Listed below are 12 crystals that contain gallium with their band gaps. The values were calculated in SIESTA at the LDA level. The calculations used structures previously relaxed with PBEsol. The column of mean atomic mass was derived from the formulas alone. Some of these crystals exist only on paper, and calculations of this kind could not show whether all of them can be made.

| crystal | structure | band gap (eV) | mean atomic mass (u) |
|---|---|---|---|
| Ga3In2Sb5 | R3m | 0.00 | 104.8 |
| Ga2InN3 | P-3m1 | 0.20 | 49.4 |
| GaN | rock salt | 0.32 | 41.9 |
| ScAl3Ga2N6 | Cm | 3.26 | 29.1 |
| LiGaS2 | P-4m2 | 2.05 | 35.2 |
| AlGa4As4P | Cm | 0.95 | 63.7 |
| CrGaCo2 | Heusler | 0.00 | 59.9 |
| Li2ScGaO4 | C2/m | 3.75 | 24.1 |
| Ga2In3P5 | Imm2 | 0.83 | 63.9 |
| Al3GaP4 | P-43m | 1.47 | 34.3 |
| GaAlAs2 | R3m | 0.77 | 61.6 |
| AlGa2BP4 | Cm | 0.82 | 37.6 |

In most cases, a higher mean atomic mass went with a smaller band gap. AlGa4As4P and GaN went against this. With a mean atomic mass of 63.7 u, AlGa4As4P exceeded GaN, at 41.9 u, yet the band gap of AlGa4As4P was 0.95 eV and thus larger than the 0.32 eV of GaN. Of the crystals in the table, 3 contain indium. Their band gap averaged 0.34 eV, whereas the others averaged 1.49 eV.